Calculated band gap and interlayer binding energy of sheets that contain antimony

The table lists the band gap and interlayer binding energy of 7 sheets that contain antimony, calculated with PBE+D3(BJ) in Quantum ESPRESSO.

| crystal | form | band gap (eV) | binding energy of the two layers (J/m²) |
|---|---|---|---|
| BiSbTe2Se | parallel, Te over Se | 0.4 | 0.4439 |
| BiSbS3 | parallel, S over S | 0.8 | 0.2041 |
| Sb2TeSeS | parallel, Te over Sb | 0.3 | 0.3586 |
| BiSbTe3 | turned 180°, Te over Te | 0.6 | 0.2357 |
| Sb2Te3 | parallel, Te over Sb | 0.5 | 0.3981 |
| BiSbTe2S | turned 180°, Te over Te | 0.7 | 0.2430 |
| Sb2Te2Se | parallel, Te over Te | 0.4 | 0.4599 |

- The band gap is largest for BiSbS3, at 0.8 eV, and smallest for Sb2TeSeS, at 0.3 eV.
- Sorting by band gap shows a tendency: a larger band gap is usually paired with a lower interlayer binding energy.
- One exception is BiSbTe2Se against Sb2TeSeS: BiSbTe2Se has the larger band gap (0.4 eV against 0.3 eV), yet its interlayer binding energy is higher (0.4439 J/m² against 0.3586 J/m²).
- The 3 crystals that contain selenium have a mean band gap of 0.4 eV. The others average 0.7 eV.